# Films with (110) faces: mean nearest-neighbour distance and surface energy

The table covers 10 films with (110) faces. For each one it lists the mean nearest-neighbour distance and surface energy, as calculated in SevenNet with SevenNet-l3i5.

| crystal | crystal structure | film | mean nearest-neighbour distance (Å) | surface energy (J/m²) |
|---|---|---|---|---|
| LiPd2Bi(110) | Heusler | 4.6 Å | 2.68 | 0.386 |
| CoNiSi2(110) | Pmm2 | 4.3 Å | 2.29 | 1.122 |
| Al2CuIr(110) | Cmme | 6.5 Å | 2.52 | 1.246 |
| AlCoCu(110) | half-Heusler | 5.9 Å | 2.34 | 1.304 |
| Hf2CN(110) | P4/mmm | 4.5 Å | 2.19 | 1.510 |
| FeNi(110) | P4/mmm | 3.5 Å | 2.42 | 1.648 |
| W2MoSi6(110) | C2/m | 8.5 Å | 2.51 | 1.930 |
| NiMo(110) | P4/mmm | 11.1 Å | 2.58 | 2.159 |
| BN(110) | zinc blende | 12.7 Å | 1.53 | 2.192 |
| Cr2Al(110) | I4/mmm | 4.1 Å | 2.36 | 2.389 |

Of all the crystals listed, Cr2Al(110) has the highest surface energy (2.389 J/m²) and LiPd2Bi(110) the lowest (0.386 J/m²). Sorting the table by surface energy does not put the mean nearest-neighbour distance in any recognisable order. A similar surface energy does not mean a similar mean nearest-neighbour distance. For NiMo(110) the values are 2.159 J/m² and 2.58 Å, for BN(110) they are 2.192 J/m² and 1.53 Å.